Values of density, volume per atom and maximum zone-centre phonon frequency without LO shift in a set of crystals that contain sulfur

For 10 crystals that contain sulfur, the density, volume per atom and maximum zone-centre phonon frequency without LO shift were calculated with MACE-MPA-0 using MACE, and the results are collected below.

| crystal | structure | density (g/cm³) | volume per atom (Å³) | max. phonon at Γ, no LO shift (cm⁻¹) |
|---|---|---|---|---|
| Si2GeS6 | C222 | 2.05 | 28.84 | 475.57 |
| CaMgSO | Pmmm | 2.54 | 18.35 | 551.84 |
| Zr3HfS8 | P-43m | 4.71 | 20.82 | 352.09 |
| Zn4PbSeS4 | R3m | 4.79 | 23.44 | 311.55 |
| BaSiSO6 | F-43m | 4.88 | 11.10 | 580.37 |
| HfSnS4 | Imma | 4.92 | 23.94 | 324.79 |
| Ta2S5 | Cmmm | 4.99 | 24.85 | 362.18 |
| Ge2Sb2Te3S2 | Cm | 5.18 | 29.78 | 248.40 |
| Ag2SnBiAsS6 | P312 | 5.44 | 22.49 | 263.13 |
| ZnPb3Se2S2 | P3m1 | 5.77 | 32.69 | 241.60 |

A higher maximum zone-centre phonon frequency without LO shift mostly goes with a lower density, though not in every case. Exceptions exist. One is Ta2S5, whose maximum zone-centre phonon frequency without LO shift of 362.18 cm⁻¹ is higher than the 311.55 cm⁻¹ of Zn4PbSeS4, while its density of 4.99 g/cm³ is higher than the 4.79 g/cm³ of Zn4PbSeS4. ZnPb3Se2S2 sits at the bottom of the maximum zone-centre phonon frequency without LO shift range with 241.60 cm⁻¹, and BaSiSO6 at the top with 580.37 cm⁻¹. Calculations of this kind do not show whether all of these crystals can be made. Some of them exist only on paper.